**Calculated shear modulus, density and bulk modulus of crystals that contain selenium**

We calculate the shear modulus, density and bulk modulus of 9 crystals that contain selenium with rev-vdW-DF2, using CP2K 2026.2, and collect the results in the table below.

```
crystal    structure  shear modulus (GPa)  density (g/cm³)  bulk modulus (GPa)
BaSe3           Cmcm                  8.1              4.6                  21
InSe            C2/m                 14.4              5.9                  25
InSe        P6_3/mmc                 13.3              5.3                  26
GeSe            Pnma                 17.1              5.2                  29
HfSnSe4        P-3m1                 20.2              6.5                  33
Ba2Bi2Se5      P-3m1                 21.4              6.1                  38
HfPtSe2S2       P2/m                 21.3              7.5                  39
Ga2Te2Se        R-3m                 12.0              6.1                  41
Hf3SeS5         P31m                 29.3              6.5                  42
```

In most cases, a higher bulk modulus goes together with a higher density. One departure is seen for GeSe, whose bulk modulus of 29 GPa is higher than the 25 GPa of InSe (C2/m), while its density of 5.2 g/cm³ is lower than the 5.9 g/cm³ of InSe (C2/m).